Below are maximum atomic spin moments for 11 crystals that contain sulfur. The values come from vdW-DF-cx calculations run in SIESTA. The mean atomic mass is not a calculated result. It follows from the formula.

| crystal | structure | mean atomic mass (u) | max. spin moment of an atom (μB) |
|---|---|---|---|
| RuPbS4 | Cmmm | 72.8 | 0.001 |
| NbReMo2S8 | P-6m2 | 60.6 | 0.321 |
| CrSBr | Pmmn | 54.7 | 2.865 |
| Nb3MoS8 | P-6m2 | 52.6 | 0.000 |
| VMoS4 | P-6m2 | 45.9 | 0.770 |
| MnS | R-3m | 43.5 | 4.076 |
| LiCrSeS | R3m | 42.5 | 2.924 |
| NiPS3 | C2/m | 37.2 | 0.817 |
| FeNiP2S6 | C2 | 36.9 | 3.094 |
| MnNiP2S6 | C2 | 36.8 | 4.085 |
| NaCrS2 | R-3m | 34.8 | 3.049 |

The table shows a tendency: a larger maximum atomic spin moment goes mostly with a lower mean atomic mass. Against the trend, NbReMo2S8 has a larger maximum atomic spin moment than Nb3MoS8, 0.321 μB against 0.000 μB, and a mean atomic mass that is higher, 60.6 u against 52.6 u. Also against the tendency: CrSBr has a larger maximum atomic spin moment than VMoS4 (2.865 μB and 0.770 μB), while its mean atomic mass is higher (54.7 u and 45.9 u). Mean maximum atomic spin moment: 0.364 μB for the 3 crystals that contain molybdenum, 2.614 μB for the others. The maximum atomic spin moment ranges from 0.000 μB for Nb3MoS8 to 4.085 μB for MnNiP2S6.